Calculation setup: PET-MAD-S 1.6, code UPET 0.3.1. The table gives maximum shift of a host atom and defect formation energy for 7 point defects in crystals that contain silicon.

| crystal | crystal structure | defect | max. shift of a host atom (Å) | defect formation energy (eV) |
|---|---|---|---|---|
| Si2GeSnC4 | Pm | Ge-on-Sn antisite, cell of 32 atoms | 0.1 | -1.5 |
| WSiGe | Amm2 | Si-on-Ge antisite (next to 2 Ge, 3 Si and 5 W), cell of 24 atoms | 0.0 | -0.6 |
| Si3Ge3Sn2 | Cm | Ge-on-Si antisite (next to 3 Ge and 1 Sn), cell of 32 atoms | 0.0 | -0.1 |
| Cr3Si | Pm-3n | Si-on-Cr antisite, cell of 32 atoms | 0.0 | 0.7 |
| Ba3Si4 | P4_2/mnm | Ba interstitial, cell of 29 atoms | 1.5 | 2.1 |
| HfSi2 | Cmcm | C interstitial, cell of 31 atoms | 0.3 | 2.2 |
| Si5GeC4 | Cm | Ge interstitial, cell of 31 atoms | 2.1 | 7.0 |

In most cases, the crystal with the higher defect formation energy also has the larger maximum shift of a host atom. The Ge-on-Si antisite in Si3Ge3Sn2 goes against this: its defect formation energy is higher than that of the Ge-on-Sn antisite in Si2GeSnC4 (-0.1 eV against -1.5 eV), yet its maximum shift of a host atom is smaller (0.0 Å against 0.1 Å).

The energies are for neutral defects, and atoms added or removed are exchanged with the pure elements.